Results for crystals of space group P-42m: band gap, volume per atom and maximum zone-centre phonon frequency without LO shift

Here you will find 8 crystals of space group P-42m together with their band gap, volume per atom and maximum zone-centre phonon frequency without LO shift. Every value comes from a PBEsol calculation run in the unnamed plane-wave code.

```
crystal    band gap (eV)  volume per atom (Å³)  max. phonon at Γ, no LO shift (cm⁻¹)
Cu2ZnSnS4          0.000                 19.41                                   320
NaInO              0.000                 21.47                                   437
InAgO              0.000                 19.67                                   547
InAuO              0.000                 19.66                                   576
InCuO              0.000                 16.86                                   659
ZrHf3O8            4.371                 10.99                                   711
ZrHf2TiO8          3.440                 10.66                                   729
HfGe3O8            1.704                  9.98                                   815
```

There is a general trend in the table for the maximum zone-centre phonon frequency without LO shift to be lower where the volume per atom is larger. An example that goes the other way: the volume per atom of InAgO (19.67 Å³) is larger than that of Cu2ZnSnS4 (19.41 Å³), and still InAgO has a higher maximum zone-centre phonon frequency without LO shift, 547 cm⁻¹ compared with 320 cm⁻¹.